The volume per atom and density in the following table were computed in LAMMPS with EAM, for 18 crystals that contain platinum. Unlike the other columns, the mean atomic mass was not calculated but taken from the formula.

```json
[
  {"crystal": "Co7Pt (Fm-3m)", "volume per atom (Å³)": 11.46, "density (g/cm³)": 11.003, "mean atomic mass (u)": 75.95},
  {"crystal": "Fe2Ni9Pt (P-3m1)", "volume per atom (Å³)": 11.07, "density (g/cm³)": 10.440, "mean atomic mass (u)": 69.58},
  {"crystal": "Pd2Pt (Cmmm)", "volume per atom (Å³)": 14.67, "density (g/cm³)": 15.396, "mean atomic mass (u)": 135.97},
  {"crystal": "TiFeNi3Pt3 (P-4m2)", "volume per atom (Å³)": 12.94, "density (g/cm³)": 13.877, "mean atomic mass (u)": 108.13},
  {"crystal": "Ag3Pt (P2/m)", "volume per atom (Å³)": 16.44, "density (g/cm³)": 13.101, "mean atomic mass (u)": 129.67},
  {"crystal": "Fe3Ni5Pt8 (Amm2)", "volume per atom (Å³)": 12.69, "density (g/cm³)": 16.540, "mean atomic mass (u)": 126.35},
  {"crystal": "Fe9CoPt2 (P2/m)", "volume per atom (Å³)": 11.52, "density (g/cm³)": 11.432, "mean atomic mass (u)": 79.31},
  {"crystal": "Ni2Cu4Pt (R3m)", "volume per atom (Å³)": 11.87, "density (g/cm³)": 11.322, "mean atomic mass (u)": 80.95},
  {"crystal": "Cu3Ag2Pt (Cm)", "volume per atom (Å³)": 14.20, "density (g/cm³)": 11.725, "mean atomic mass (u)": 100.24},
  {"crystal": "FeCuPt2 (P4/mmm)", "volume per atom (Å³)": 12.83, "density (g/cm³)": 16.483, "mean atomic mass (u)": 127.39},
  {"crystal": "CoNi2Pt (R-3m)", "volume per atom (Å³)": 11.88, "density (g/cm³)": 12.978, "mean atomic mass (u)": 92.85},
  {"crystal": "Al2Pt (antifluorite)", "volume per atom (Å³)": 16.90, "density (g/cm³)": 8.159, "mean atomic mass (u)": 83.01},
  {"crystal": "Fe2Co3Ni6Pt (Pm)", "volume per atom (Å³)": 11.19, "density (g/cm³)": 10.337, "mean atomic mass (u)": 69.64},
  {"crystal": "CoNi2Pt3 (P2/m)", "volume per atom (Å³)": 12.70, "density (g/cm³)": 16.594, "mean atomic mass (u)": 126.93},
  {"crystal": "Ag2Pt (CdI2 type)", "volume per atom (Å³)": 15.84, "density (g/cm³)": 14.353, "mean atomic mass (u)": 136.94},
  {"crystal": "FeNiPt2 (P2/m)", "volume per atom (Å³)": 12.65, "density (g/cm³)": 16.566, "mean atomic mass (u)": 126.17},
  {"crystal": "Fe5Ni4Pt (Pmmm)", "volume per atom (Å³)": 11.54, "density (g/cm³)": 10.202, "mean atomic mass (u)": 70.91},
  {"crystal": "AgPt (Pmmm)", "volume per atom (Å³)": 15.78, "density (g/cm³)": 15.937, "mean atomic mass (u)": 151.48}
]
```

The volume per atom ranges from 11.07 Å³ for Fe2Ni9Pt to 16.90 Å³ for Al2Pt. On the whole, the volume per atom tends to be larger where the mean atomic mass is higher. FeCuPt2 and Al2Pt go against this. The mean atomic mass of FeCuPt2 is higher (127.39 u against 83.01 u), but its volume per atom is smaller than that of Al2Pt (12.83 Å³ against 16.90 Å³). If you separate the 4 crystals that contain silver from the others, the mean volume per atom comes to 15.56 Å³ for them and 12.56 Å³ for the rest. With mean atomic masses of 129.67 u and 127.39 u, Ag3Pt and FeCuPt2 hardly differ in this respect. In volume per atom, though, they are clearly apart: 16.44 Å³ for Ag3Pt and 12.83 Å³ for FeCuPt2.